### Table of density of states near the Fermi level, work function, maximum atomic spin moment and mean nearest-neighbour distance for films that contain vanadium

Using VASP with PBEsol, we computed the density of states near the Fermi level, work function, maximum atomic spin moment and mean nearest-neighbour distance of 14 films that contain vanadium. The results are listed in the table.

| crystal | crystal structure | film | DOS within 0.2 eV of the Fermi level (states/eV per atom) | work function (eV) | max. spin moment of an atom (μB) | mean nearest-neighbour distance (Å) |
|---|---|---|---|---|---|---|
| VO2(100) | P4_2/mnm | 11.3 Å | 0.471 | 5.76 | 1.26 | 1.84 |
| TaVO4(100) | I-4m2 | 5.8 Å | 0.454 | 3.86 | 1.53 | 1.89 |
| NbVO4(100) | I-4m2 | 7.7 Å | 0.532 | 4.44 | 1.73 | 1.90 |
| V3Mo3S2O10(010) | – | 10 Å, S at the surface | 0.708 | 5.13 | 0.71 | 1.95 |
| VCuTeO(100) | P4/nmm | 7.2 Å | 0.583 | 4.48 | 1.34 | 2.17 |
| VSi2(0001) | – | 10 Å, V at the surface | 0.659 | 4.19 | 0.99 | 2.47 |
| V2Te2S(11-20) | P-6m2 | 3.8 Å | 0.875 | 5.07 | 2.26 | 2.47 |
| Ti2V7(111) | – | 8 Å, Ti at the surface | 1.521 | 3.15 | 0.44 | 2.48 |
| VPd3(100) | I4/mmm | 3.8 Å | 1.186 | 4.98 | 1.18 | 2.51 |
| VGaSb(0001) | P3_112 | 4.6 Å | 0.566 | 4.26 | 0.00 | 2.51 |
| VPt3(111) | Cu3Au type | 4.5 Å | 0.994 | 5.55 | 0.14 | 2.52 |
| VWSi3Ge(010) | Amm2 | 6.8 Å | 0.792 | 4.31 | 0.75 | 2.52 |
| TiVSi2(100) | – | 7 Å, V at the surface | 0.893 | 4.18 | 0.17 | 2.53 |
| V2RhIr(110) | – | 8 Å, Rh at the surface | 1.237 | 4.69 | 0.16 | 2.55 |

Crystals with a larger maximum atomic spin moment tended to have a smaller mean nearest-neighbour distance. The trend was broken by V2Te2S(11-20) and VO2(100): although the maximum atomic spin moment of V2Te2S(11-20) (2.26 μB) was larger than that of VO2(100) (1.26 μB), its mean nearest-neighbour distance (2.47 Å) was larger than that of VO2(100) (1.84 Å). Of all the crystals in the table, V2Te2S(11-20) had the largest maximum atomic spin moment (2.26 μB), and VGaSb(0001) had the smallest maximum atomic spin moment (0.00 μB). Splitting the table into the 5 crystals that contain oxygen and the rest gave a mean maximum atomic spin moment of 1.31 μB for the first group and 0.68 μB for the second.